### Table of density and mean nearest-neighbour distance for crystals of space group P-4m2

This report covers 8 crystals of space group P-4m2. Their density and mean nearest-neighbour distance were obtained from PBEsol calculations carried out with VASP 6.6.1. Unlike the other columns, the mean atomic mass needs no calculation. It follows from the formula.

\begin{tabular}{lrrr}
\hline
crystal & density (g/cm³) & mean nearest-neighbour distance (Å) & mean atomic mass (u) \\
\hline
Zn2SO & 4.89 & 2.092 & 44.7 \\
RbTiCuN2 & 4.56 & 2.189 & 45.0 \\
Ga2AsN & 5.78 & 2.134 & 57.1 \\
Fe3Co2Ni7 & 9.11 & 2.450 & 58.0 \\
AlInSbAs & 4.92 & 2.602 & 84.6 \\
AlGaIn2Sb4 & 5.33 & 2.711 & 101.7 \\
Zn3CdTe4 & 5.78 & 2.655 & 102.4 \\
ZrHfPt2Ge2 & 11.68 & 2.646 & 134.2 \\
\hline
\end{tabular}

In the density column the two ends are ZrHfPt2Ge2 and RbTiCuN2: ZrHfPt2Ge2 has the highest density with 11.68 g/cm³, and RbTiCuN2 the lowest density with 4.56 g/cm³. Most crystals with a higher density also show a higher mean atomic mass, but this holds as a tendency rather than a rule. Compare Ga2AsN with AlInSbAs. Although Ga2AsN has a higher density (5.78 g/cm³ versus 4.92 g/cm³), its mean atomic mass is lower (57.1 u versus 84.6 u). Density is the mean atomic mass divided by the volume per atom. The heavier atoms of AlInSbAs are spread over 28.5 Å³ each, against 16.4 Å³ for Ga2AsN, so AlInSbAs ends up less dense. A similar density does not mean a similar mean atomic mass. Zn2SO and AlInSbAs have 4.89 g/cm³ and 4.92 g/cm³ for the density, but 44.7 u and 84.6 u for the mean atomic mass.